The following table gathers the distance to the site's neighbours and change in volume per atom of 12 point defects in crystals that contain oxygen. All values come from calculations with SevenNet-l3i5, carried out in SevenNet.

```
crystal,crystal structure,defect,mean distance to neighbours (Å),change in volume (%)
Mg7ZnO8,P2/m,6.25% Cl,2.34,5.25
Ba6Ni5O15,R32,"Pd-doped, cell of 26 atoms",2.03,3.92
MnSnO3,R3c,"Bi-doped, cell of 40 atoms",2.32,2.14
ZrTiO4,Pmma,12.5% Nb,2.02,1.01
ZnCdO2,P3m1,16.7% Sn,2.34,0.92
Mg2ZnO3,I4/mmm,"6.67% N, +0.75% biaxial strain in the (001) plane",2.10,0.62
HfO2,Pbca,12.5% Zr,2.18,0.60
ZrO2,Pca2_1,"Sn-doped, cell of 24 atoms",2.19,0.51
LaYCuAuO4,P-6m2,"Mn-doped, cell of 48 atoms",1.90,-0.06
MgZnO2,P3m1,"8.33% N, +2.4% biaxial strain in the (0001) plane",2.02,-0.30
MgZn3Cd4O8,Pm,12.5% Ga,1.91,-2.04
WO3,P4/nmm,"Se-doped, cell of 32 atoms",1.80,-3.77
```

A similar distance to the site's neighbours does not guarantee a similar change in volume per atom. For Pd-doped Ba6Ni5O15 and MgZnO2 with 8.33% N the distance to the site's neighbours is 2.03 Å and 2.02 Å, but the change in volume per atom is 3.92 % and -0.30 %. The table suggests that the change in volume per atom generally follows the distance to the site's neighbours: crystals whose distance to the site's neighbours is larger mostly have a change in volume per atom that is larger too. The tendency does not hold for Sn-doped ZrO2 and ZrTiO4 with 12.5% Nb. With a larger distance to the site's neighbours (2.19 Å against 2.02 Å), Sn-doped ZrO2 still has a smaller change in volume per atom (0.51 % against 1.01 %).